## Crystals of space group I-42d that contain selenium: calculated elastic constant C11, elastic constant C12 and lattice parameter a

For 9 crystals of space group I-42d that contain selenium, the elastic constant C11, elastic constant C12 and lattice parameter a were determined by calculation. The method was PET-OMat-S and the code was UPET 0.3.1.

| crystal | C11 (GPa) | C12 (GPa) | a (Å) |
|---|---|---|---|
| InCuSe2 | 69 | 45.40 | 5.8637 |
| LiGaSe2 | 52 | 23.36 | 5.9105 |
| NaGaSe2 | 55 | 21.09 | 6.6537 |
| ScCuSe2 | 65 | 51.57 | 5.7547 |
| HfSe2 | 14 | -0.08 | 6.2362 |
| Hg2SeS | 55 | 38.73 | 6.1362 |
| MgZnSe2 | 68 | 41.05 | 5.8795 |
| GaAgSe2 | 68 | 44.78 | 6.0587 |
| SnSe2 | 16 | -0.98 | 6.2652 |

NaGaSe2 shows the largest lattice parameter a of the set (6.6537 Å). At the other end lies ScCuSe2, with 5.7547 Å. A larger lattice parameter a is, for the most part, accompanied by a lower elastic constant C12. One exception is NaGaSe2 relative to HfSe2. The lattice parameter a is 6.6537 Å for NaGaSe2 and 6.2362 Å for HfSe2, but the elastic constant C12 of NaGaSe2, 21.09 GPa, is higher than the -0.08 GPa of HfSe2.